Here we collect the mean nearest-neighbour distance and density of 6 crystals of the Cu3Au type. The values come from calculations with PBE+D3(BJ), run in GPAW 26.7.0. The column for mean atomic mass does not come from the calculations. It is taken from the formula.

```
crystal,mean atomic mass (u),mean nearest-neighbour distance (Å),density (g/cm³)
LaPb3,190,3.46,10.78
NaPb3,161,3.43,9.37
Cu3Au,97,2.64,12.36
NaGe3,60,2.99,5.31
NaZn3,55,2.87,5.42
Al3Cu,36,2.74,4.12
```

Of all crystals here, LaPb3 has the largest mean nearest-neighbour distance, with 3.46 Å. At the other end is Cu3Au, with 2.64 Å. There is a trend between the mean nearest-neighbour distance and the mean atomic mass. Crystals with a larger mean nearest-neighbour distance mostly show a higher mean atomic mass. An exception is NaZn3. Its mean nearest-neighbour distance of 2.87 Å is larger than the 2.64 Å of Cu3Au. Its mean atomic mass of 55 u is lower than the 97 u of Cu3Au.